Sheets that contain lead: band gap and ionisation energy

Using VASP 6.6.1 at the revTPSS level, we calculated the band gap and ionisation energy of 6 sheets that contain lead. The values are listed below.

| crystal | band gap (eV) | ionisation energy (eV) |
|---|---|---|
| Pb2SeS | 1.505 | 4.44 |
| PbBi2Te4 | 1.118 | 5.48 |
| PbSe | 1.378 | 4.47 |
| PbS | 1.737 | 4.43 |
| Pb8Se5S3 | 1.472 | 4.43 |
| Pb8SeS7 | 1.673 | 4.42 |

There is a general tendency for the band gap to fall as the ionisation energy rises: a higher ionisation energy mostly goes with a smaller band gap. The trend does not hold everywhere. Compare Pb2SeS and Pb8Se5S3, with an ionisation energy of 4.44 eV and 4.43 eV respectively. Although Pb2SeS has the higher ionisation energy, its band gap of 1.505 eV is larger than the 1.472 eV found for Pb8Se5S3. Compare PbSe and PbS. Their ionisation energies are close, 4.47 eV and 4.43 eV, yet their band gaps are not: 1.378 eV for PbSe against 1.737 eV for PbS.